This entry collects 6 crystals of space group P6_3mc. For each one I list the minimum direct gap, electronic permittivity and lattice parameter a, calculated in the unnamed code at the PBE level.

<table>
<tr><th>crystal</th><th>minimum direct gap (eV)</th><th>electronic relative permittivity</th><th>a (Å)</th></tr>
<tr><td>ZnS</td><td>2.030</td><td>5.934</td><td>3.85</td></tr>
<tr><td>ScGa2N3</td><td>2.080</td><td>6.443</td><td>3.32</td></tr>
<tr><td>SiSnC2</td><td>2.080</td><td>8.455</td><td>3.34</td></tr>
<tr><td>AlGa2N3</td><td>2.318</td><td>5.445</td><td>3.19</td></tr>
<tr><td>MgSe</td><td>2.544</td><td>4.673</td><td>4.24</td></tr>
<tr><td>MgS</td><td>3.374</td><td>4.039</td><td>4.03</td></tr>
</table>

The minimum direct gap and the electronic permittivity tend to move in opposite directions in this table, although a few rows break the pattern. SiSnC2 and ZnS do not fit the trend: minimum direct gap 2.080 eV against 2.030 eV, yet electronic permittivity 8.455 against 5.934, so the electronic permittivity of SiSnC2 is higher. Of all rows, SiSnC2 shows the highest electronic permittivity, at 8.455. The lowest electronic permittivity belongs to MgS, at 4.039.